Crystals that contain selenium: Poisson's ratio and elastic constant C12

Computed with MACE-MPA-0 (MACE 0.3.16): Poisson's ratio and elastic constant C12 for 13 crystals that contain selenium.

```
crystal       structure  Poisson's ratio  C12 (GPa)
ZrSiSe           P4/nmm           0.1686       71.3
MgAlGa3CdSe8        R3m           0.3518       46.4
AlCdCuHgSe4         I-4           0.3396       42.6
CdSnSeS          P4/mmm           0.3223       42.5
Fe5CuSe6            R-3           0.2717       40.5
ZnCd5Se4S2           R3           0.3440       37.9
CuGeSbSe            R3m           0.3237       36.3
MgHgSe2            P3m1           0.3418       36.1
Mg4Se3S           Pm-3m           0.2193       35.5
MgHgTeSe            R3m           0.3355       28.2
LaTlSe2            R-3m           0.2739       20.2
CuGe3TeSe3       P4/mmm           0.2762       18.4
Cs4SeS             R-3m           0.2911       13.7
```

The highest Poisson's ratio belongs to MgAlGa3CdSe8 (0.3518) and the lowest to ZrSiSe (0.1686). Here the elastic constant C12 and the Poisson's ratio look unrelated. For the 4 entries that contain cadmium, the Poisson's ratio averages 0.3394. The remaining ones average 0.2780.